VASP 6.6.1 was used with PBE to calculate the net spin moment per atom and volume per atom of 18 crystals that contain lanthanum. The table gives the results. Unlike the other columns, the mean atomic mass is fixed by the formula. It was not calculated.

| crystal | structure | net moment per atom (μB) | volume per atom (Å³) | mean atomic mass (u) |
|---|---|---|---|---|
| La2Fe17B3 | R-3m | 1.6 | 12.9 | 57.3 |
| LaMn2Ge2 | I4/mmm | 0.8 | 18.3 | 78.8 |
| LaFe9Si4 | I4/mcm | 0.8 | 12.7 | 53.8 |
| LaMn2Si2 | I4/mmm | 0.7 | 17.1 | 61.0 |
| LaYMn4Si4 | P4/mmm | 0.7 | 16.4 | 56.0 |
| La2Mn10Ni | I4/mmm | 0.7 | 16.0 | 68.1 |
| La2TiMnO6 | P4/mmm | 0.3 | 12.1 | 47.7 |
| La2Mn13Fe4B2 | C2/m | 0.3 | 13.2 | 58.9 |
| La4Mn5As8 | Amm2 | 0.2 | 20.8 | 84.1 |
| LaCeCl6 | P-6 | 0.1 | 27.0 | 61.5 |
| La2InNi2 | Pbam | 0.0 | 23.0 | 102.0 |
| La5NiPb3 | P6_3/mcm | 0.0 | 32.2 | 152.8 |
| La4FeSb9 | C2/m | 0.0 | 29.2 | 122.0 |
| La3NiIr8 | P6_3/mmc | 0.0 | 18.4 | 167.8 |
| LaIn3Ni | Pm-3m | 0.0 | 23.2 | 108.4 |
| La2CoNi2 | Cmce | 0.0 | 19.0 | 90.8 |
| LaCr4Al8 | I4/mmm | 0.0 | 16.0 | 43.3 |
| La8Ni5B12 | C2/m | 0.0 | 17.2 | 61.4 |

The volume per atom ranges from 12.1 Å³ for La2TiMnO6 to 32.2 Å³ for La5NiPb3. Crystals with a higher mean atomic mass mostly have a larger volume per atom as well. La3NiIr8 is an exception. Its mean atomic mass is higher than that of LaCeCl6, 167.8 u against 61.5 u. Yet its volume per atom is smaller, 18.4 Å³ against 27.0 Å³. Compare LaMn2Si2 and LaCeCl6. Their mean atomic mass is close, at 61.0 u and 61.5 u. Their volume per atom is far apart, at 17.1 Å³ and 27.0 Å³. The crystals that contain boron number 3. They have a mean volume per atom of 14.4 Å³. For the rest it is 20.1 Å³.